# On the elastic constant C13 and formation energy of crystals of four elements

Each of the 10 crystals of four elements in the table has been treated with PET-OMAD-S in UPET 0.3.1, and the elastic constant C13 and formation energy given there are the results of these calculations.

| crystal | C13 (GPa) | formation energy (eV/atom) |
|---|---|---|
| VGaGeC (R3m) | 110 | 0.3462 |
| Zr2Si4Ge3C3 (P3m1) | 97 | 0.0715 |
| NbAlWC (P6_3mc) | 136 | -0.3188 |
| AlGa3P2N2 (P3m1) | 65 | -0.3323 |
| BaCu2AsP (P4mm) | 45 | -0.3339 |
| ZnHgTeS (R3m) | 34 | -0.3390 |
| CdPb2Te2S (P-3m1) | 38 | -0.3890 |
| Sr2CdHg4Sn (R-3m) | 31 | -0.4599 |
| Zn2Cd2TeS3 (P3m1) | 40 | -0.5549 |
| Zn2CdTeS2 (P3m1) | 39 | -0.5708 |

The table shows a general tendency for the formation energy to rise with the elastic constant C13, even if individual crystals depart from it. Counter to this trend, the elastic constant C13 of Zn2Cd2TeS3 (40 GPa) is higher than that of ZnHgTeS (34 GPa), and yet the formation energy of Zn2Cd2TeS3 (-0.5549 eV/atom) is lower than that of ZnHgTeS (-0.3390 eV/atom). A further exception is provided by Zn2CdTeS2 and Sr2CdHg4Sn. Although Zn2CdTeS2 has the higher elastic constant C13 (39 GPa against 31 GPa), its formation energy is lower than that of Sr2CdHg4Sn (-0.5708 eV/atom against -0.4599 eV/atom). The highest formation energy in the table, 0.3462 eV/atom, belongs to VGaGeC, whereas Zn2CdTeS2 has the lowest, -0.5708 eV/atom. A mean formation energy of 0.0330 eV/atom holds for the 3 crystals that contain carbon, and one of -0.4257 eV/atom for all other entries.

Whether every crystal listed here can actually be made is not something such calculations reveal, and some are known only on paper.